For 8 films with (100) faces, the surface energy and mean nearest-neighbour distance listed here were obtained from calculations with MEAM, carried out in LAMMPS 22 Jul 2025.

\begin{tabular}{lrrrr}
\hline
crystal & crystal structure & film & surface energy (J/m²) & mean nearest-neighbour distance (Å) \\
\hline
CoPd(100) & Pmmn & 6.6 Å & 2.0 & 2.5360 \\
Ni3Pt2(100) & C2/m & 7.5 Å & 2.0 & 2.5432 \\
ZrAg(100) & P4/nmm & 5.2 Å & 2.0 & 2.8796 \\
CuPt(100) & C2/m & 14.6 Å & 1.9 & 2.5672 \\
Co2Cu(100) & C2/m & 9.0 Å & 1.7 & 2.4220 \\
NiPd(100) & C2/m & 17.1 Å & 1.5 & 2.5748 \\
NiCu5(100) & C2/m & 4.1 Å & 1.2 & 2.4562 \\
Li4Mg(100) & C2/m & 6.8 Å & 0.4 & 2.7811 \\
\hline
\end{tabular}

Within this set of crystals, the surface energy shows no evident dependence on the mean nearest-neighbour distance.